We calculated the change in volume per atom, maximum gap near the Fermi level and distance to the site's neighbours for 10 point defects in crystals that contain arsenic with PBEsol in GPAW 26.7.0. The results are given in the table.

| crystal | crystal structure | defect | change in volume (%) | max. gap near the Fermi level (eV) | mean distance to neighbours (Å) |
|---|---|---|---|---|---|
| Al2AsP | R3m | 14.3% Ge, −1.2% biaxial strain in the (0001) plane | 0.77 | 0.83 | 2.43 |
| BAs | zinc blende | S-doped, cell of 32 atoms | -1.14 | 1.17 | 2.00 |
| Ga3AlAs4 | Cm | Cd-doped, cell of 32 atoms | 0.98 | 0.43 | 2.58 |
| Al3Ga2InAs6 | Cm | Cd-doped, cell of 24 atoms | 1.23 | 0.58 | 2.59 |
| Al2GaAs3 | P3m1 | 11.1% Si | -0.11 | 0.85 | 2.41 |
| GaAlAs2 | Cm | S-doped, cell of 32 atoms | -0.12 | 0.92 | 2.46 |
| AlGa2As3 | I-4m2 | 6.67% Ge, −1.2% biaxial strain in the (001) plane | 0.25 | 0.81 | 2.43 |
| Al4GaAs5 | R3m | S-doped, cell of 30 atoms | -0.63 | 1.13 | 2.45 |
| AlGa5As6 | Pm | Sn-doped, cell of 24 atoms | 3.16 | 0.31 | 2.63 |
| GaAs | I-4m2 | Cd-doped, −3% biaxial strain in the (001) plane, cell of 32 atoms | 0.79 | 0.37 | 2.54 |

The largest maximum gap near the Fermi level in the table belonged to S-doped BAs, at 1.17 eV, while Sn-doped AlGa5As6 had the smallest maximum gap near the Fermi level, at 0.31 eV. When the crystals were compared by change in volume per atom and by maximum gap near the Fermi level, a larger change in volume per atom was mostly matched by a smaller maximum gap near the Fermi level. Comparing Cd-doped Al3Ga2InAs6 with Cd-doped GaAs gave a counterexample. The change in volume per atom of Cd-doped Al3Ga2InAs6, 1.23 %, was larger than that of Cd-doped GaAs, 0.79 %, whereas its maximum gap near the Fermi level, 0.58 eV, was larger than the 0.37 eV found for Cd-doped GaAs.